Crystals of space group P2/m: calculated mean nearest-neighbour distance and density

Using UPET 0.3.1 with PET-OMAD-S, mean nearest-neighbour distance and density were calculated for 20 crystals of space group P2/m. The table gives the results. The mean atomic mass is not a calculated result. It follows directly from the formula.

\begin{tabular}{lrrr}
\hline
crystal & mean nearest-neighbour distance (Å) & density (g/cm³) & mean atomic mass (u) \\
\hline
SnPbSeS & 2.95 & 7.0 & 109.24 \\
Zn3Pt4Sn3 & 2.60 & 12.3 & 133.26 \\
BaSrSi4 & 2.66 & 3.9 & 56.22 \\
Li6BrF5 & 1.99 & 2.8 & 18.04 \\
Pt8Si3Ge & 2.46 & 15.3 & 143.13 \\
Sc5GaN6 & 2.20 & 4.8 & 31.55 \\
Ag3PtSn4 & 2.75 & 9.4 & 124.19 \\
TaNbSb4 & 2.84 & 9.5 & 126.82 \\
HfNb2VN4 & 2.15 & 9.5 & 58.91 \\
AlCu7 & 2.52 & 8.4 & 58.98 \\
WMo3N4 & 2.16 & 11.1 & 65.96 \\
TaVS5 & 2.29 & 4.6 & 56.03 \\
Ta5V & 2.74 & 15.6 & 159.28 \\
Al7Co & 2.64 & 3.5 & 30.98 \\
CaMgZn4As4 & 2.57 & 5.3 & 62.56 \\
Sc4Ga3InN8 & 2.13 & 5.9 & 38.49 \\
Li2ScNbS4 & 2.52 & 3.5 & 35.00 \\
Co2CuPtO4 & 1.89 & 9.3 & 55.06 \\
Sc5InN6 & 2.22 & 5.2 & 35.30 \\
YScAlN3 & 2.18 & 5.0 & 33.81 \\
\hline
\end{tabular}

- In general, mean atomic mass and density go up together here, with a few departures.
- SnPbSeS and HfNb2VN4 go against this: SnPbSeS has the higher mean atomic mass (109.24 u against 58.91 u), yet its density is lower, 7.0 g/cm³ against 9.5 g/cm³.
- Volume per atom of SnPbSeS is 26.1 Å³, against 10.3 Å³ for HfNb2VN4. That is why SnPbSeS is the less dense of the two even with heavier atoms. Density is mean atomic mass over volume per atom.
- Mean density: 11.6 g/cm³ for the 4 crystals that contain platinum, 6.6 g/cm³ for all others.
- At 15.6 g/cm³, the density of Ta5V is the highest in the set, while Li6BrF5 sits at the bottom with 2.8 g/cm³.